### Crystals of three elements: minimum direct gap and formation energy

The table lists the minimum direct gap and formation energy of 8 crystals of three elements, all calculated with SOGGA in VASP.

| crystal | structure | minimum direct gap (eV) | formation energy (eV/atom) |
|---|---|---|---|
| MgBi2O6 | P4_2/mnm | 0.385 | −1.32 |
| MgCdO2 | P4/nmm | 1.460 | −1.80 |
| CaCdO2 | P4/nmm | 1.596 | −2.03 |
| LaScO3 | P-6m2 | 1.902 | −3.22 |
| LaLuO3 | P-6m2 | 1.975 | −3.24 |
| LaYO3 | P-6m2 | 2.038 | −3.28 |
| BaTiO3 | P4mm | 2.129 | −3.21 |
| MgCN2 | R-3m | 4.482 | −0.65 |

In this table, the minimum direct gap and the formation energy show no clear relation to each other. Of the crystals in the table, MgCN2 has the largest minimum direct gap, at 4.482 eV, while MgBi2O6 has the smallest, at 0.385 eV.